Calculated with PBEsol in VASP 6.6.1, the effective hole mass and formation energy of 10 crystals that contain tellurium are listed here. The mean atomic masses are fixed by the formulas and were not calculated.

```
crystal      structure  hole mass (mₑ)  formation energy (eV/atom)  mean atomic mass (u)
Cd2PbTe3          P3m1            0.51                      -0.267                135.80
Mg2Hg2Te3S        Pmm2            0.15                      -0.531                108.08
MgCd4Te5         I-4m2            0.20                      -0.466                111.19
Na3LiTe2         Pn-3m            0.59                      -0.894                 55.19
Ga4TeSe2S3          P1            0.36                      -0.542                 66.06
SnPb5Te6          C2/m            0.09                      -0.357                160.03
Zn2Cd3HgTe6         P1            0.11                      -0.341                119.51
Ba2TeS5           Cmm2            0.73                      -1.144                 70.32
Ca4Te3S          Pm-3m            0.32                      -1.713                 71.90
ZnCd3TeSe3        Amm2            0.15                      -0.523                 95.89
```

Mean atomic mass and formation energy tend to rise together in this table. An exception is Ca4Te3S. Its mean atomic mass, 71.90 u, is higher than that of Na3LiTe2, 55.19 u, but its formation energy, -1.713 eV/atom, is lower than the -0.894 eV/atom of Na3LiTe2. Cd2PbTe3 has the highest formation energy in the table, -0.267 eV/atom. The lowest belongs to Ca4Te3S, with -1.713 eV/atom. The formation energy averages -0.983 eV/atom among the 4 crystals that contain sulfur and -0.475 eV/atom among the rest.